## Elastic constant C33 and bulk modulus of crystals of space group R3

For 8 crystals of space group R3, the elastic constant C33 and bulk modulus below were calculated with MACE-MPA-0 using MACE.

| crystal | C33 (GPa) | bulk modulus (GPa) |
|---|---|---|
| TaWMoN3 | 809.7 | 428.33 |
| V3FeSi4 | 181.4 | 157.53 |
| LaSc3O6 | 167.5 | 135.99 |
| MgBe4Au3 | 172.2 | 130.16 |
| YScBi2O6 | 140.2 | 127.20 |
| Sc2AlInS6 | 122.3 | 80.09 |
| BaCo2SbAsO8 | 55.4 | 56.28 |
| Ga5SbAs4P2 | 96.8 | 55.18 |

The bulk modulus is highest for TaWMoN3 and lowest for Ga5SbAs4P2, at 428.33 GPa and 55.18 GPa. As a rule, the elastic constant C33 is higher where the bulk modulus is higher. Against this, LaSc3O6 has a higher bulk modulus than MgBe4Au3 (135.99 GPa against 130.16 GPa) but a lower elastic constant C33 (167.5 GPa against 172.2 GPa).